Calculated values (MACE-MPA-0, MACE 0.3.16) of the Young's modulus and lattice parameter a are tabulated for 6 crystals with the cubic Laves structure.

| crystal | Young's modulus (GPa) | a (Å) |
|---|---|---|
| Co2Mo | 237.84 | 6.610 |
| V2Mo | 197.04 | 6.984 |
| KAs2 | 51.56 | 8.346 |
| KSb2 | 32.87 | 9.188 |
| KBi2 | 22.41 | 9.597 |
| CsBi2 | 31.48 | 9.798 |

A higher Young's modulus tends to go with a smaller lattice parameter a, though not in every case. CsBi2 and KBi2 run against this. CsBi2 has the higher Young's modulus (31.48 GPa against 22.41 GPa), but its lattice parameter a, 9.798 Å, is larger than the 9.597 Å of KBi2. Young's modulus: maximum for Co2Mo (237.84 GPa), minimum for KBi2 (22.41 GPa).